Table of maximum atomic spin moment, lattice parameter b and lattice parameter c for crystals of space group Pnma that contain iridium

The table below lists the maximum atomic spin moment, lattice parameter b and lattice parameter c of 6 crystals of space group Pnma that contain iridium, all calculated with PBE in VASP.

| crystal | max. spin moment of an atom (μB) | b (Å) | c (Å) |
|---|---|---|---|
| MnIrGe | 3.5 | 3.968 | 7.486 |
| MnIrSi | 3.4 | 3.859 | 7.243 |
| CrIrSi | 2.7 | 3.869 | 7.110 |
| ScCoIr | 1.4 | 3.979 | 7.277 |
| VIrSi | 0.0 | 3.774 | 7.142 |
| NiIrSi | 0.0 | 3.897 | 7.467 |

There is a tendency in the table: a larger lattice parameter b mostly comes with a larger lattice parameter c. Compare CrIrSi with MnIrSi. Although CrIrSi has a larger lattice parameter b (3.869 Å versus 3.859 Å), its lattice parameter c is smaller (7.110 Å versus 7.243 Å). Sorted from the largest lattice parameter c to the smallest lattice parameter c, the list starts with MnIrGe at 7.486 Å and ends with CrIrSi at 7.110 Å.